Using GPAW with HSE06@PBE, we calculated the band gaps of 9 crystals with the cubic perovskite structure, and the results are collected in the table. Relaxation of the structures had been done with PBEsol ahead of these runs. Only the formula is needed for the mean atomic mass, so it is not a result of the calculations.

| crystal | band gap (eV) | mean atomic mass (u) |
|---|---|---|
| KTaO3 | 3.912 | 53.6 |
| SrHfO3 | 5.574 | 62.8 |
| LiTaO3 | 4.117 | 47.2 |
| HfGeO3 | 2.849 | 59.8 |
| NaTaO3 | 4.072 | 50.4 |
| SrZrO3 | 5.239 | 45.4 |
| CaLiH3 | 2.357 | 10.0 |
| KBaF3 | 6.681 | 46.7 |
| HfPbO3 | 3.535 | 86.7 |

Between mean atomic mass and band gap, the table shows no evident link. Values of band gap range from 2.357 eV for CaLiH3 up to 6.681 eV for KBaF3.